# The bulk modulus, formation energy, Debye temperature and Poisson's ratio of crystals that contain lanthanum

I used MACE 0.3.16 with MACE-MPA-0 to calculate the bulk modulus, formation energy, Debye temperature and Poisson's ratio for 17 crystals that contain lanthanum. The table gives the values I obtained.

| crystal | bulk modulus (GPa) | formation energy (eV/atom) | elastic Debye temperature (K) | Poisson's ratio |
|---|---|---|---|---|
| La2ScAlO6 (Fm-3m) | 179 | -3.50 | 557.5 | 0.2825 |
| La4HfTi3O14 (R-3m) | 179 | -3.53 | 515.7 | 0.2968 |
| LaSc2GaO6 (R3) | 145 | -3.20 | 493.0 | 0.3125 |
| LaYSc2O6 (P-6m2) | 141 | -3.65 | 492.6 | 0.3095 |
| KLaTiRuO6 (P4mm) | 172 | -2.53 | 489.0 | 0.3322 |
| KLaHf2O6 (P4/mmm) | 172 | -3.45 | 476.0 | 0.2788 |
| La4ZrHf3O14 (R-3m) | 170 | -3.74 | 467.0 | 0.2824 |
| LaLuTaAsO8 (Cm) | 157 | -2.86 | 446.7 | 0.2947 |
| LaNbAlPbO6 (P4_2/mmc) | 189 | -2.67 | 431.3 | 0.3419 |
| LaY3P4 (I4/mmm) | 84 | -1.60 | 402.0 | 0.2238 |
| La2TaNbO8 (C2) | 112 | -3.36 | 356.7 | 0.3247 |
| La2GaNi8Cu (P-6m2) | 126 | -0.34 | 347.8 | 0.3116 |
| La2YCu3O6 (C2/m) | 104 | -2.48 | 328.8 | 0.3547 |
| La2Ga8Co (P4/mmm) | 65 | -0.46 | 314.6 | 0.2178 |
| LaYRu4Sb4 (C2/m) | 112 | -0.48 | 233.8 | 0.3678 |
| LaScTa2Se8 (Cm) | 35 | -1.01 | 177.2 | 0.3087 |
| LaSm (R-3m) | 29 | 0.00 | 169.4 | 0.2296 |

At the top of the range for Debye temperature is La2ScAlO6 with 557.5 K, and at the bottom is LaSm with 169.4 K. The Debye temperature and the formation energy mostly move in opposite directions: when the Debye temperature is higher, the formation energy is usually lower. An example that breaks the pattern is LaSc2GaO6 compared with La4ZrHf3O14. Its Debye temperature (493.0 K) is higher than that of La4ZrHf3O14 (467.0 K), and still its formation energy (-3.20 eV/atom) is higher than the -3.74 eV/atom of La4ZrHf3O14. Averaged over the 11 crystals that contain oxygen, the Debye temperature is 459.5 K. For the remaining crystals the average is 274.1 K.